For 12 crystals of space group Aem2, I calculated the bulk modulus, shear modulus and lattice parameter c with PET-MAD-S 1.6, using UPET. The values are collected below.

| crystal | bulk modulus (GPa) | shear modulus (GPa) | c (Å) |
|---|---|---|---|
| Hf3TaSiGe | 139 | 91 | 9.21 |
| ZnBeGeSnP4 | 74 | 47 | 10.92 |
| AlIn3SbP3 | 61 | 30 | 11.92 |
| ZnCu2GeSe4 | 62 | 27 | 11.11 |
| Mg2AlAgS4 | 62 | 20 | 11.40 |
| MgZnCdHgSe4 | 50 | 18 | 11.95 |
| Al2CuAgTe4 | 47 | 18 | 12.36 |
| CdCu2SiTe4 | 49 | 17 | 11.94 |
| Cu2HgGeTe4 | 47 | 17 | 12.13 |
| MgZnCdHgTe4 | 40 | 16 | 12.82 |
| CaZnSnSe4 | 28 | 16 | 9.22 |
| CuAg2AsSe4 | 46 | 10 | 10.59 |

There is a general tendency for the shear modulus to be higher in crystals whose bulk modulus is higher, with some departures. An exception is Mg2AlAgS4: its bulk modulus (62 GPa) is higher than that of AlIn3SbP3 (61 GPa), yet its shear modulus (20 GPa) is lower than that of AlIn3SbP3 (30 GPa).